For 15 films with (100) faces that contain oxygen, the ionisation energy and band gap given below were calculated with PBEsol using Quantum ESPRESSO 7.5.

| crystal | crystal structure | film | ionisation energy (eV) | band gap (eV) |
|---|---|---|---|---|
| AlNO4(100) | P2_1 | 11.6 Å | 6.77 | 1.9 |
| YTaO4(100) | P2_1 | 15.3 Å | 6.82 | 2.9 |
| MgTaNbO6(100) | P-42_1m | 7.1 Å | 7.95 | 2.8 |
| BaCO3(100) | C2/m | 10.1 Å | 5.28 | 3.9 |
| InHO2(100) | Pmn2_1 | 6.6 Å | 6.76 | 1.8 |
| HfSnO4(100) | Cmmm | 13.5 Å | 7.52 | 1.5 |
| SnO2(100) | P4_2/mnm | 4.8 Å | 8.05 | 1.8 |
| Mg5ZnO6(100) | C2/m | 19.0 Å | 5.00 | 3.2 |
| Zr2SO3(100) | – | 10 Å, S at the surface | 6.58 | 1.3 |
| CaSO4(100) | Cmcm | 7.0 Å | 7.51 | 5.7 |
| RuPbO4(100) | P-42_1m | 4.7 Å | 5.42 | 0.3 |
| HfO2(100) | I4_1/amd | 7.9 Å | 6.76 | 4.2 |
| LaGaO3(100) | Pnma | 11.0 Å | 6.00 | 2.7 |
| MgZnO2(100) | Pmn2_1 | 9.8 Å | 5.77 | 2.1 |
| YOF(100) | P4/nmm | 5.7 Å | 4.69 | 3.4 |

The table shows no clear relation between the ionisation energy and the band gap.